This section reports the formation energy and density of 9 crystals of four elements. The values were computed at the PBEsol level using GPAW 26.7.0.

| crystal | structure | formation energy (eV/atom) | density (g/cm³) |
|---|---|---|---|
| Zr2Si3GeN8 | R-3m | -0.905 | 5.21 |
| ScInGeSe4 | I-4m2 | -0.750 | 5.55 |
| ZrHfNb2Si8 | Imm2 | -0.590 | 6.11 |
| Sn6Te2Se3S | C2/m | -0.371 | 6.27 |
| Sr2FeBiO6 | Fm-3m | -1.890 | 6.66 |
| Ge2Bi2Te3Se2 | Cm | -0.157 | 6.97 |
| ZnHgSeS | P4/mmm | -0.238 | 7.99 |
| ZrAuSiAs | P4/nmm | -0.558 | 9.24 |
| TaNbCo5Ru | Pmm2 | -0.220 | 11.50 |

Crystals with a higher formation energy tend to have a higher density as well. The tendency does not hold for ScInGeSe4 and Sr2FeBiO6. Of the two, ScInGeSe4 has the higher formation energy, at -0.750 eV/atom compared with -1.890 eV/atom. Its density, however, is lower: 5.55 g/cm³ compared with 6.66 g/cm³. The formation energy ranges from -1.890 eV/atom for Sr2FeBiO6 to -0.157 eV/atom for Ge2Bi2Te3Se2.